For 9 crystals of space group P3m1 that contain carbon, the density of states near the Fermi level, lattice parameter a and formation energy were calculated with PBE, using VASP 6.6.1, and the results are collected in the table. The column of mean atomic mass comes from the formula, not from the calculations.

```
crystal,mean atomic mass (u),DOS within 0.2 eV of the Fermi level (states/eV per atom),a (Å),formation energy (eV/atom)
Si3Ge2Sn2C3,50.3,0.1,3.63,0.472
MoSnPbC,108.5,0.7,3.35,0.886
Ti3Ge2SnC2,53.9,0.5,3.32,0.212
WGeC2,70.1,0.2,3.20,0.571
Hf2TiCN2,74.1,0.3,3.19,-1.509
HfSi2Ge2C,65.3,0.4,3.17,0.181
TaNb3Mo2C3,76.4,0.4,3.12,-0.447
ZrMoCN,53.3,0.7,3.06,-0.444
NbVC,52.0,0.6,3.03,-0.481
```

No crystal here exceeds Si3Ge2Sn2C3 in lattice parameter a, which reaches 3.63 Å, and none falls below NbVC, which comes to 3.03 Å. Crystals with a larger lattice parameter a tend to have a higher formation energy as well. Hf2TiCN2 and ZrMoCN go against this tendency: Hf2TiCN2 has the larger lattice parameter a (3.19 Å against 3.06 Å), yet its formation energy is lower, −1.509 eV/atom against −0.444 eV/atom. A mean lattice parameter a of 3.43 Å is found for the 3 crystals that contain tin, compared with 3.13 Å for all others. Close agreement in lattice parameter a between Hf2TiCN2 and HfSi2Ge2C, at 3.19 Å and 3.17 Å, is not matched in formation energy, which comes to −1.509 eV/atom and 0.181 eV/atom respectively.